The following table lists 7 crystals that contain gadolinium together with their band gap and maximum atomic spin moment, values that were obtained from PW91 calculations carried out in FLEUR. Structural relaxation had been performed earlier with PBE, and the resulting crystal structures were used as they were. The mean atomic mass listed in the table is not a result of the calculations but follows directly from the chemical formula.

```
crystal             band gap (eV)  max. spin moment of an atom (μB)  mean atomic mass (u)
GdYAl2O6 (R32)              3.070                              6.92                    40
GdAlO3 (R-3c)               2.936                              6.92                    46
Gd2O3 (P-3m1)               2.875                              6.90                    72
NaGdGa6 (P4/mmm)            0.000                              6.98                    75
GdBi2BrO4 (P4/mmm)          1.072                              6.92                    90
GdMn2Sb2 (P-3m1)            0.000                              6.96                   102
NaGdInHg (P4/nmm)           0.000                              6.95                   124
```

The mean atomic mass and the band gap tend to run in opposite directions here: a higher mean atomic mass usually goes together with a smaller band gap. An exception can be seen in GdBi2BrO4 compared with NaGdGa6, since GdBi2BrO4 has a higher mean atomic mass (90 u as opposed to 75 u) but a larger band gap (1.072 eV as opposed to 0.000 eV). Averaging the band gap separately gives 2.488 eV for the 4 crystals that contain oxygen and 0.000 eV for the rest of the table.